Below are effective hole mass and band gap for 7 crystals that contain cobalt. The values come from LDA calculations run in FLEUR. Before these calculations, all structures had been relaxed with PBEsol.

| crystal | hole mass (mₑ) | band gap (eV) |
|---|---|---|
| LiCoO2 (R-3m) | 3.855 | 0.9 |
| ZrCoSb (half-Heusler) | 1.223 | 1.1 |
| ZrCoP (half-Heusler) | 1.203 | 1.3 |
| ZrCoAs (half-Heusler) | 1.194 | 1.2 |
| ZrCoBi (half-Heusler) | 1.181 | 1.0 |
| LiCoSeO (R3m) | 3.319 | 0.5 |
| VCoSi (half-Heusler) | 0.644 | 0.5 |

Across these crystals, band gap does not follow effective hole mass in any clear way. No steady trend in effective hole mass appears down the group: ZrCoP 1.203 mₑ, ZrCoAs 1.194 mₑ, ZrCoSb 1.223 mₑ, ZrCoBi 1.181 mₑ. The effective hole mass ranges from 0.644 mₑ for VCoSi to 3.855 mₑ for LiCoO2. Of the crystals listed, 4 contain zirconium. For them the effective hole mass averages 1.200 mₑ. The remaining crystals average 2.606 mₑ. Measured band gaps are usually larger than those calculated with LDA.